We ran PBE+U calculations in SIESTA 5.4.2 on 11 crystals that contain oxygen, and the table shows the resulting minimum direct gaps. Before these calculations, all structures were relaxed with PBEsol. Unlike the other columns, the mean atomic mass comes straight from the formula rather than from the calculations.

```
crystal     structure  mean atomic mass (u)  minimum direct gap (eV)
LiInSn2O6          R3                    46                    2.069
HfO2           Pca2_1                    70                    4.551
ZrHfSiSnO8       Pmmm                    45                    1.620
Ti2SnPb3O9         Pm                    65                    2.535
Al2O3            R-3c                    20                    5.988
BaSn2PbO6        I4mm                    68                    0.848
HfTiSiSnO8       Pmmm                    42                    1.750
TiO2           rutile                    27                    2.197
Bi2O3            R-3c                    93                    2.581
Zr2GeO6          C222                    39                    4.723
La2TiZnO6       Fm-3m                    49                    2.980
```

The mean atomic mass does not follow the minimum direct gap in any recognisable pattern across this set. The 5 crystals that contain tin have a mean minimum direct gap of 1.764 eV, while the others average 3.837 eV.